This table contains 6 films with (10-10) faces and their minimum direct gap, electron affinity and ionisation energy, each calculated with PBE+D3(BJ) in GPAW. All structures were relaxed with PBE before these calculations.

\begin{tabular}{lrrrrr}
\hline
crystal & crystal structure & film & minimum direct gap (eV) & electron affinity (eV) & ionisation energy (eV) \\
\hline
GeC(10-10) & wurtzite & 14.1 Å, H-capped & 2.52 & 1.843 & 4.363 \\
MgTe(10-10) & wurtzite & 16.0 Å & 2.40 & 3.420 & 5.822 \\
ZnS(10-10) & – & 13 Å, S at the surface & 2.17 & 3.848 & 6.019 \\
Mg2TeS(10-10) & – & 7 Å, S at the surface & 1.49 & 4.163 & 5.650 \\
InP(10-10) & wurtzite & 14.6 Å & 0.89 & 4.204 & 5.095 \\
LiZnSb(10-10) & P6\_3mc & 15.5 Å & 0.64 & 3.902 & 4.241 \\
\hline
\end{tabular}

The minimum direct gap ranges from 0.64 eV for LiZnSb(10-10) to 2.52 eV for GeC(10-10). Where the electron affinity is larger, the minimum direct gap is usually smaller. Mg2TeS(10-10) and LiZnSb(10-10) run against this tendency: Mg2TeS(10-10) has the larger electron affinity (4.163 eV against 3.902 eV), yet its minimum direct gap is larger (1.49 eV against 0.64 eV). The electron affinity of ZnS(10-10) (3.848 eV) is close to that of LiZnSb(10-10) (3.902 eV), whereas the minimum direct gap differs markedly, at 2.17 eV and 0.64 eV.